This table gives 9 films with (11-20) faces and their density of states near the Fermi level and work function. All values come from PBEsol calculations run in Quantum ESPRESSO. The crystal structures had been relaxed with PBE before these calculations.

```
crystal,crystal structure,film,DOS within 0.2 eV of the Fermi level (states/eV per atom),work function (eV)
IrRu(11-20),R-3m,9.5 Å,1.295,4.9
PtSb(11-20),NiAs type,10.6 Å,0.537,4.7
CoPd(11-20),R-3m,8.0 Å,1.260,4.6
MoP(11-20),WC type,9.7 Å,0.901,4.6
FeCo(11-20),WC type,7.5 Å,0.951,4.2
Al(11-20),hcp,9.9 Å,0.505,4.1
TiMoN2(11-20),P-6m2,8.7 Å,0.673,4.1
TiCu(11-20),WC type,8.1 Å,1.216,3.3
Zr(11-20),hcp,9.7 Å,1.130,3.2
```

The density of states near the Fermi level does not follow the work function in any clear way here. IrRu(11-20) has the largest work function in the table (4.9 eV). The smallest belongs to Zr(11-20) (3.2 eV).